### Calculated minimum direct gaps of crystals that contain lithium

Below are the minimum direct gaps of 6 crystals that contain lithium. They were calculated, not measured. The method was WC, and the program was GPAW. The geometries come from a prior relaxation with PBEsol. The mean atomic mass is not a result of the calculations. It follows from the formula.

| crystal | structure | mean atomic mass (u) | minimum direct gap (eV) |
|---|---|---|---|
| Li2WPbO6 | P4/m | 50.09 | 0.3 |
| Li2HfWO6 | P4/m | 47.22 | 2.2 |
| LiTaO3 | R-3c | 47.18 | 3.3 |
| LiNbO3 | R-3c | 29.57 | 2.6 |
| Li8PbO6 | R-3 | 23.91 | 2.7 |
| Li7TaO6 | R3 | 23.25 | 4.7 |

Crystals with a higher mean atomic mass mostly have a smaller minimum direct gap. LiTaO3 does not fit this pattern when set beside LiNbO3. Its mean atomic mass is higher, 47.18 u against 29.57 u. Its minimum direct gap is larger, 3.3 eV against 2.6 eV. Li7TaO6 has the largest minimum direct gap of the table, 4.7 eV. Li2WPbO6 has the smallest, 0.3 eV.